Effective hole mass, effective electron mass and mean nearest-neighbour distance of crystals of four elements

Values: effective hole mass, effective electron mass and mean nearest-neighbour distance of 16 crystals of four elements, obtained from PBEsol calculations run in VASP.

```
crystal      structure  hole mass (mₑ)  electron mass (mₑ)  mean nearest-neighbour distance (Å)
Cs2Sn2BrCl5       Cmmm            0.06               0.118                                 2.97
ScSnSe2I         I-4m2            0.21               0.188                                 2.74
MgZn4CdTe6          C2            0.21               0.093                                 2.66
Al2CuAuTe4         I-4            0.20               0.075                                 2.60
Mg4AsBr4Cl         P-6            1.85               0.252                                 2.58
Al6Sb3As2P          Pm            0.22               0.170                                 2.49
MgZn3Hg2Se6         P1            0.15               0.055                                 2.49
Pd4Te3SeS4          P1            0.91               0.472                                 2.37
Au6SbAsS6           R3            0.59               0.295                                 2.33
BeCdSeS           Pmm2            0.34               0.182                                 2.27
Ba2WPbO6          I4/m            0.41               0.659                                 2.14
Sr2TaBiO6         C2/m            0.49               0.478                                 2.13
LaTa2AgO7       P4/mmm            1.02               0.593                                 2.10
Al2Ga5BiO12         R3            2.82               0.468                                 1.94
ZrSi4GeN8        F-43m            1.58               0.303                                 1.90
MgCdB4H16         Cmm2            1.80               0.554                                 1.30
```

- The mean nearest-neighbour distance ranges from 1.30 Å for MgCdB4H16 to 2.97 Å for Cs2Sn2BrCl5.
- Broadly, mean nearest-neighbour distance and effective electron mass run opposite, so a larger mean nearest-neighbour distance usually means a smaller effective electron mass.
- ScSnSe2I goes against this: its mean nearest-neighbour distance is larger than that of MgZn3Hg2Se6 (2.74 Å against 2.49 Å), yet its effective electron mass is larger (0.188 mₑ against 0.055 mₑ).
- Ba2WPbO6 and ZrSi4GeN8 form one more exception, as Ba2WPbO6 has the larger mean nearest-neighbour distance of the two (2.14 Å and 1.90 Å) but a larger effective electron mass (0.659 mₑ and 0.303 mₑ).